### Band gaps of crystals that contain oxygen

Using MN12-SX in VASP, we obtained the band gaps of 11 crystals that contain oxygen. The table shows them. Structural relaxation was done separately, with HSE06. The mean atomic mass is not a calculated result. It follows from the formula.

```
crystal     structure  mean atomic mass (u)  band gap (eV)
Bi2TeO2        I4/mmm                   116           0.54
LaAuO2           Pnnm                    92           3.45
BaSrO2         P4/mmm                    64           3.37
SrCdO2         P4/mmm                    58           1.42
WO3         ReO3 type                    58           1.97
SrCaO2         P4/mmm                    40           4.91
Sc3Ga3WO12         R3                    38           5.19
LaYSi2O7         C2/m                    36           6.00
LaYSi2O7           C2                    36           6.05
SrMgO2         P4/mmm                    36           3.96
Sc3Al3WO12         R3                    31           5.30
```

The band gap ranges from 0.54 eV for Bi2TeO2 to 6.05 eV for LaYSi2O7 (C2). Mean atomic mass and band gap mostly run in opposite directions. A higher mean atomic mass usually comes with a smaller band gap. LaAuO2 and SrCdO2 go against this trend. The mean atomic mass of LaAuO2 is higher (92 u against 58 u). Yet its band gap is larger: 3.45 eV against 1.42 eV. Likewise, Sc3Ga3WO12 has a higher mean atomic mass than SrMgO2 (38 u vs. 36 u) but a larger band gap (5.19 eV vs. 3.96 eV). For the 3 crystals that contain lanthanum, the band gap averages 5.17 eV. The remaining crystals average 3.33 eV.

These calculations do not show whether all of these crystals can be made. Some exist only on paper.